Results for crystals of space group Cm that contain arsenic: volume per atom, formation energy, effective hole mass and density

We calculated the volume per atom, formation energy, effective hole mass and density of 9 crystals of space group Cm that contain arsenic with PBE, using the unnamed plane-wave code. The results are collected in the table.

```
crystal      volume per atom (Å³)  formation energy (eV/atom)  hole mass (mₑ)  density (g/cm³)
Tl3AsSeS2                    30.1                      -0.319           0.717             6.55
Al3GaSbAs2P                  24.4                      -0.374           0.181             3.86
AlGa3SbAsP2                  23.6                      -0.323           0.154             4.35
Al2GaInAsP3                  22.8                      -0.436           0.211             3.70
Al2GaAs2P                    22.6                      -0.481           0.218             3.72
Ca2Mg4As3N                   21.5                      -0.799           0.311             3.22
Ca2Be4As3P                   17.3                      -0.648           0.233             3.56
Ca2Be4AsP3                   16.4                      -0.716           0.257             2.87
GaB5As6                      15.3                       0.049           0.263             5.18
```

The density ranges from 2.87 g/cm³ for Ca2Be4AsP3 to 6.55 g/cm³ for Tl3AsSeS2. If one sorts the crystals by density, the formation energy mostly increases along with it: a higher density tends to come with a higher formation energy. The tendency does not hold for Tl3AsSeS2 and GaB5As6. With 6.55 g/cm³ against 5.18 g/cm³, Tl3AsSeS2 has the higher density, but with -0.319 eV/atom against 0.049 eV/atom, its formation energy is lower. Averaged over the 3 crystals that contain calcium, the density is 3.22 g/cm³. The remaining crystals give a mean of 4.56 g/cm³.